# Computed net spin moment per atom, density, band gap and formation energy for crystals that contain magnesium

The net spin moment per atom, density, band gap and formation energy of 6 crystals that contain magnesium are listed in the table below. All values were calculated at the PBE level with the unnamed plane-wave code.

```
crystal      structure  net moment per atom (μB)  density (g/cm³)  band gap (eV)  formation energy (eV/atom)
MgCoAu            Amm2                     0.500              9.8           0.00                       −0.03
MgRuO3             R3c                     0.398              5.4           0.00                       −1.60
Na2MgMn3O8        R-3m                     0.643              3.9           1.08                       −1.87
NaLiMgMn3O8        R3m                     0.643              3.8           1.12                       −1.94
Mg4CuO5           I4/m                     0.099              4.1           0.00                       −2.21
MgMnF4          P4/mmm                     0.833              3.8           2.60                       −2.81
```

Of all entries, MgCoAu shows the highest formation energy (−0.03 eV/atom) and MgMnF4 the lowest (−2.81 eV/atom). Crystals with a higher density tend to have a higher formation energy as well. This tendency does not hold for Mg4CuO5 and Na2MgMn3O8. Although Mg4CuO5 has the higher density of the two (4.1 g/cm³ against 3.9 g/cm³), its formation energy, −2.21 eV/atom, is lower than that of Na2MgMn3O8, −1.87 eV/atom. The mean formation energy amounts to −2.21 eV/atom for the 3 crystals that contain manganese and to −1.28 eV/atom for the others.